Results for point defects in crystals that contain arsenic: maximum gap near the Fermi level and maximum shift of a host atom

My calculations with PBEsol in VASP 6.6.1 gave the maximum gap near the Fermi level and maximum shift of a host atom of the 11 point defects in crystals that contain arsenic shown in the table.

| crystal | crystal structure | defect | max. gap near the Fermi level (eV) | max. shift of a host atom (Å) |
|---|---|---|---|---|
| AlInAs2 | P-4m2 | In vacancy, −2.4% biaxial strain in the (001) plane, cell of 31 atoms | 0.33 | 0.516 |
| Mg3Pb2As2O2 | I4/mmm | Mg interstitial, cell of 37 atoms | 0.41 | 1.218 |
| Ga2In3AsP4 | R3m | As-on-P antisite (site 4 of 4), cell of 30 atoms | 0.45 | 0.066 |
| Al3Ga2InAs6 | Pm | Cu interstitial, cell of 25 atoms | 0.52 | 0.185 |
| Cd2AsI | R3m | Cd-on-As antisite, cell of 28 atoms | 0.59 | 0.766 |
| Ga5As4P | R3m | P-on-As antisite (site 2 of 4), cell of 30 atoms | 0.64 | 0.068 |
| Al3In2As4P | Imm2 | As vacancy (site 2 of 4), cell of 29 atoms | 0.65 | 0.559 |
| Al2AsP | P-4m2 | P vacancy, cell of 31 atoms | 0.88 | 0.239 |
| Ga2AsP | R3m | As-on-P antisite, cell of 28 atoms | 0.96 | 0.069 |
| AlAs | zinc blende | O interstitial, cell of 33 atoms | 1.22 | 0.739 |
| Al2AsPO8 | I-4 | O vacancy (site 4 of 4), cell of 23 atoms | 4.60 | 0.583 |

I could not find any clear relation between the maximum gap near the Fermi level and the maximum shift of a host atom in this table. Of all the crystals in the table, the O vacancy in Al2AsPO8 has the largest maximum gap near the Fermi level (4.60 eV) and the In vacancy in AlInAs2 the smallest (0.33 eV).